We calculated the density and maximum zone-centre phonon frequency without LO shift of 8 crystals of space group F-43m with PET-OMat-S. The calculations used UPET. The table gives the results.

| crystal | density (g/cm³) | max. phonon at Γ, no LO shift (cm⁻¹) |
|---|---|---|
| Cu2AgSn | 8.968 | 154 |
| Li2AuSn | 7.842 | 325 |
| ZnFeCoSi | 7.167 | 272 |
| Li2AgSn | 5.579 | 318 |
| Li2CuSn | 5.226 | 371 |
| Cr4GeS8 | 4.212 | 485 |
| Cr4AlS8 | 3.878 | 487 |
| RbKVF6 | 2.481 | 583 |

Crystals with a higher maximum zone-centre phonon frequency without LO shift tend to have a lower density. Li2AuSn and ZnFeCoSi go against this trend. The maximum zone-centre phonon frequency without LO shift of Li2AuSn is higher (325 cm⁻¹ against 272 cm⁻¹). Yet its density is higher: 7.842 g/cm³ against 7.167 g/cm³.